For 13 crystals that contain aluminium, the formation energy and volume per atom were computed with PBE in VASP. The table shows them.

| crystal | structure | formation energy (eV/atom) | volume per atom (Å³) |
|---|---|---|---|
| ScAlBr2Cl4 | P-1 | −1.609 | 25.0 |
| YScAlN3 | C2/m | −1.442 | 11.7 |
| MgAlInS4 | Imma | −0.978 | 21.1 |
| DyAl3Ni2 | P6/mmm | −0.659 | 15.9 |
| GaAl3As4 | P-43m | −0.451 | 23.6 |
| AlGa4P2N3 | Cm | −0.372 | 14.8 |
| CrAl4Ni15 | P4/mmm | −0.357 | 11.2 |
| Sm5Al4Co2 | Pbam | −0.331 | 22.5 |
| AlMo4P2C | P-3m1 | −0.257 | 14.1 |
| La2Al8Mo | P4/mmm | −0.205 | 21.2 |
| AlB3AsPN2 | Cm | −0.137 | 15.4 |
| Al2In2Sb3N | Pmm2 | 0.017 | 26.5 |
| ZnAlCuBi2 | Pmmm | 0.285 | 23.9 |

Across these crystals, the volume per atom says little about the formation energy. ZnAlCuBi2 has the highest formation energy in the table (0.285 eV/atom). The lowest formation energy belongs to ScAlBr2Cl4 (−1.609 eV/atom). The volume per atom of MgAlInS4 is 21.1 Å³, that of La2Al8Mo 21.2 Å³, almost equal. Their formation energies differ clearly, −0.978 eV/atom against −0.205 eV/atom.